# Values of work function and density of states near the Fermi level for films with (001) faces that contain carbon

Here 11 films with (001) faces that contain carbon are listed with work function and density of states near the Fermi level. These values were calculated in SIESTA 5.4.2 with PBEsol. These calculations start from structures relaxed with PBE.

| crystal | crystal structure | film | work function (eV) | DOS within 0.2 eV of the Fermi level (states/eV per atom) |
|---|---|---|---|---|
| TaNb2C3(001) | Immm | 4.8 Å | 3.88 | 0.60 |
| HfTaAlC3(001) | – | 10 Å, Al at the surface | 5.11 | 0.52 |
| NbC(001) | rock salt | 6.7 Å | 3.47 | 0.38 |
| HfTaNbC3(001) | – | 10 Å, Nb at the surface | 4.07 | 0.35 |
| HfTa2C3(001) | – | 10 Å, Ta at the surface | 4.20 | 0.35 |
| HfTaWC3(001) | – | 10 Å, W at the surface | 4.66 | 0.34 |
| TiTa2C3(001) | Immm | 14.1 Å | 3.84 | 0.32 |
| Ta2NbC3(001) | I4/mmm | 20.2 Å | 3.76 | 0.30 |
| Zr3CN2(001) | I4/mmm | 20.9 Å | 2.34 | 0.26 |
| ZrHf2CN2(001) | I4/mmm | 13.9 Å | 2.48 | 0.25 |
| Hf2TaC3(001) | I4/mmm | 13.7 Å | 3.28 | 0.18 |

- Of the crystals in the table, TaNb2C3(001) has the highest density of states near the Fermi level, at 0.60 states/eV per atom. The lowest density of states near the Fermi level belongs to Hf2TaC3(001), at 0.18 states/eV per atom.
- Where the density of states near the Fermi level is higher, the work function is usually larger too.
- Compare TaNb2C3(001) with HfTaWC3(001). The density of states near the Fermi level of TaNb2C3(001) is higher: 0.60 states/eV per atom against 0.34 states/eV per atom. The work function of TaNb2C3(001) is smaller: 3.88 eV against 4.66 eV.
- NbC(001) and TiTa2C3(001) likewise run against the tendency. The density of states near the Fermi level of NbC(001), 0.38 states/eV per atom, is higher than that of TiTa2C3(001), 0.32 states/eV per atom. The work function of NbC(001), 3.47 eV, is still smaller than that of TiTa2C3(001), 3.84 eV.